## Table of densities of states near the Fermi level for crystals of three elements

Calculations with optB88-vdW in SIESTA gave the densities of states near the Fermi level of 16 crystals of three elements. The table shows the results. The crystal structures had been relaxed with PBE before these calculations. The mean atomic mass comes from the chemical formula, not from the calculations.

| crystal | structure | mean atomic mass (u) | DOS within 0.2 eV of the Fermi level (states/eV per atom) |
|---|---|---|---|
| Hf5C2N3 | R-3m | 95.8 | 0.227 |
| HfTiSi4 | Amm2 | 56.4 | 0.232 |
| Ti4AlN5 | R-3m | 28.8 | 0.322 |
| CoIr3Si4 | Pm | 93.5 | 0.384 |
| HfTiW4 | F-43m | 160.3 | 0.450 |
| TaMoC2 | P4/mmm | 75.2 | 0.477 |
| VWO4 | I-4m2 | 49.8 | 0.510 |
| Ti2PN | P4/mmm | 35.2 | 0.581 |
| FeRe3Si4 | R3 | 90.9 | 0.583 |
| Ni3HgC | Pm-3m | 77.7 | 0.813 |
| Fe2Ni5Ir | I4/mmm | 74.7 | 0.873 |
| MnFeNi2 | Pmmm | 57.0 | 0.893 |
| Co3HgC | Pm-3m | 77.9 | 1.090 |
| YHf2V | Pmm2 | 124.2 | 1.115 |
| FeCo3Ni4 | P2/m | 58.4 | 1.125 |
| Co2RhRu | P4/mmm | 80.5 | 1.353 |

The mean atomic mass and the density of states near the Fermi level show no clear relation in this table. The 4 crystals that contain cobalt have a mean density of states near the Fermi level of 0.988 states/eV per atom. The others have a mean of 0.590 states/eV per atom.